Fermi velocity, density of states near the Fermi level and formation energy of selected crystals that contain ruthenium

Here are Fermi velocity, density of states near the Fermi level and formation energy of 16 crystals that contain ruthenium. Every number comes from a PBE calculation in SIESTA.

```
crystal	mean Fermi velocity (×10⁵ m/s)	DOS within 0.2 eV of the Fermi level (states/eV per atom)	formation energy (eV/atom)
NbRu (P4/mmm)	4.454	1.22	-0.194
NiPtRu2 (P3m1)	3.112	1.36	0.030
NiIrRu (P3m1)	3.552	1.42	0.073
NiPtIrRu (Pmmm)	2.814	1.72	0.094
TaRuCN (P4/mmm)	3.889	0.68	-0.157
Al2CoRu (P4/mmm)	3.740	0.59	-0.620
CoNiRu (P3m1)	2.896	1.42	0.158
RuMo (WC type)	4.966	0.92	0.063
TaRuN2 (P-6m2)	2.530	0.93	-0.263
TiNbRu2 (P4/mmm)	3.395	0.79	-0.488
Al2CoRu (Heusler)	4.448	0.55	-0.623
CoNi2Ru (C2/m)	2.553	1.46	0.125
CoRu (R-3m)	3.952	1.41	0.207
Nb2RuMo (P4/mmm)	3.836	0.47	-0.234
PtRu3 (P-6m2)	4.818	0.85	0.001
Pt2Ru (Immm)	3.320	1.62	0.033
```

Crystals with a higher formation energy tend to have a higher density of states near the Fermi level as well, though not without exceptions. Compare CoRu with Pt2Ru: formation energy 0.207 eV/atom against 0.033 eV/atom, so CoRu has the higher formation energy. Its density of states near the Fermi level, 1.41 states/eV per atom, is still lower than the 1.62 states/eV per atom of Pt2Ru. 5 of the crystals contain nickel. Their mean formation energy is 0.096 eV/atom, compared with -0.207 eV/atom for the rest. Formation energy ranges from -0.623 eV/atom for Al2CoRu (Heusler) to 0.207 eV/atom for CoRu.